Below are 7 point defects in crystals that contain nitrogen with their maximum atomic spin moment and maximum gap near the Fermi level. The values come from r2SCAN+D3(BJ) calculations run in VASP 6.6.1. The structures come from an earlier relaxation with r2SCAN.

```
crystal,crystal structure,defect,max. spin moment of an atom (μB),max. gap near the Fermi level (eV)
BN,zinc blende,"Hg-doped, cell of 54 atoms",0.163,3.62
LiH2N,I-4,"N vacancy, cell of 31 atoms",0.073,2.84
Al5GaN6,P31m,"N vacancy (site 2 of 3), cell of 35 atoms",0.204,2.68
Si5GeN8,R-3m,"C-doped, cell of 28 atoms",0.345,1.47
Ge2SiN4,I-42d,"N interstitial, cell of 29 atoms",0.355,0.85
Li4HN,I4_1/a,"C-doped, cell of 24 atoms",0.359,0.65
Al3P2N,P3m1,"Ge-doped, cell of 24 atoms",0.253,0.31
```

In most pairs of crystals, the one with the larger maximum gap near the Fermi level has the smaller maximum atomic spin moment. Compare the N interstitial in Ge2SiN4 with Ge-doped Al3P2N. With 0.85 eV against 0.31 eV, the N interstitial in Ge2SiN4 has the larger maximum gap near the Fermi level. Its maximum atomic spin moment, however, is larger, at 0.355 μB against 0.253 μB. At one end of the maximum atomic spin moment column stands C-doped Li4HN with 0.359 μB. At the other end stands the N vacancy in LiH2N with 0.073 μB.